# Crystals that contain lutetium: minimum optical phonon frequency and volume per atom

This file holds minimum optical phonon frequency and volume per atom for 8 crystals that contain lutetium. The values come from MACE-MPA-0 calculations run in MACE 0.3.16. The mean atomic mass is not a calculated result. It follows from the formula.

| crystal | structure | min. optical phonon at Γ (cm⁻¹) | mean atomic mass (u) | volume per atom (Å³) |
|---|---|---|---|---|
| Lu2ScAlO6 | C2/m | −78.20 | 51.79 | 11.287 |
| LuC2 | I4/mmm | 296.02 | 66.33 | 12.662 |
| LuSc2BiO6 | R32 | −163.61 | 56.99 | 12.977 |
| LuYZr2O7 | Imma | −59.62 | 50.76 | 13.287 |
| LaLuO3 | R-3c | −118.47 | 72.38 | 14.754 |
| La2LuYO6 | P2_1/c | 65.73 | 63.77 | 15.063 |
| LaLuN2 | P4/mmm | −201.46 | 85.47 | 16.214 |
| Lu2MgAl | Heusler | 75.91 | 100.31 | 23.578 |

Among these crystals, the minimum optical phonon frequency of LuC2 is highest, at 296.02 cm⁻¹. The minimum optical phonon frequency of LaLuN2 is lowest, at −201.46 cm⁻¹. Knowing the minimum optical phonon frequency of a crystal here does not help predict its mean atomic mass. A negative phonon frequency in this table is an imaginary frequency. It shows that the structure, as given, is not stable.